Work function and density of states near the Fermi level of films with (110) faces

The following table gives the work function and density of states near the Fermi level of 11 films with (110) faces. The values are results of PBE calculations carried out in GPAW 26.7.0. The crystal structures had been relaxed beforehand with LDA.

```
crystal        crystal structure                     film  work function (eV)  DOS within 0.2 eV of the Fermi level (states/eV per atom)
CoOsSb4(110)                P2/m                    5.6 Å               4.023                                                        0.4
HfC(110)               rock salt                   19.4 Å               3.526                                                        0.3
HfTiN2(110)               P4/mmm                    8.7 Å               2.236                                                        0.4
MnGa(110)                 P4/mmm                   11.3 Å               4.451                                                        0.6
Si2Sn(110)              I4_1/amd                    8.7 Å               4.617                                                        0.5
Al2Ru(110)          antifluorite                   12.2 Å               4.404                                                        0.4
MgAl2Ru3(110)                  –  12 Å, Mg at the surface               3.888                                                        1.0
SrMgScCd(110)                  –   8 Å, Sr at the surface               3.118                                                        1.2
W2Mo(110)                   Cmme                    5.1 Å               4.258                                                        1.0
ZrAl2Ru3(110)                  –  12 Å, Zr at the surface               4.344                                                        0.8
AlRe2B2(110)                Cmmm                   11.7 Å               4.833                                                        0.5
```

The density of states near the Fermi level and the work function show no evident connection here. The density of states near the Fermi level ranges from 0.3 states/eV per atom for HfC(110) to 1.2 states/eV per atom for SrMgScCd(110).